The band gap and effective hole mass listed here for 8 crystals of three elements are calculated values (r2SCAN+rVV10, VASP 6.6.1). Structures were relaxed beforehand with rev-vdW-DF2.

```
crystal   structure  band gap (eV)  hole mass (mₑ)
Y2Ge2Te5      P-3m1            1.0           1.556
WMo3S8         Pmm2            1.0           0.722
WMoTe4           Cc            0.9           1.330
MoTeSe       P6_3mc            0.8           1.091
Ge3SnSe4     P2_1/m            0.6           0.153
TiSnS4        P-3m1            0.6           0.777
PtAsF          P3m1            0.6           0.402
Cu2ICl         Amm2            0.4           0.404
```

- A larger band gap generally goes with a larger effective hole mass here, though not in every case.
- The tendency fails for WMo3S8 compared with MoTeSe. Its band gap is larger (1.0 eV against 0.8 eV), but its effective hole mass is smaller (0.722 mₑ against 1.091 mₑ).
- Mean band gap: 0.9 eV for the 3 crystals that contain molybdenum, 0.6 eV for the remaining ones.